Elastic constant C13, formation energy and elastic constant C12 for a set of crystals that contain arsenic

The table lists the elastic constant C13, formation energy and elastic constant C12 of 7 crystals that contain arsenic, calculated with MACE-MPA-0 in MACE.

| crystal | C13 (GPa) | formation energy (eV/atom) | C12 (GPa) |
|---|---|---|---|
| WAs2 (P6_3/mmc) | 106 | -0.054 | 43.1 |
| Ni2As (P-62m) | 140 | -0.222 | 149.9 |
| In4As3P (R3m) | 35 | -0.238 | 41.5 |
| In2AsP (I-42d) | 52 | -0.246 | 51.8 |
| GaInAs2 (P-4m2) | 47 | -0.278 | 23.2 |
| CaAsCN (R3m) | 36 | -0.358 | 29.3 |
| Li5HfAs2N (P4/mmm) | 30 | -0.789 | 25.1 |

Crystals with a higher elastic constant C13 mostly have a higher formation energy as well. An exception: GaInAs2, with a higher elastic constant C13 than In4As3P (47 GPa against 35 GPa), has a formation energy of -0.278 eV/atom, which is lower than the -0.238 eV/atom of In4As3P. In the table, WAs2 has the highest formation energy, at -0.054 eV/atom, and Li5HfAs2N has the lowest formation energy, at -0.789 eV/atom.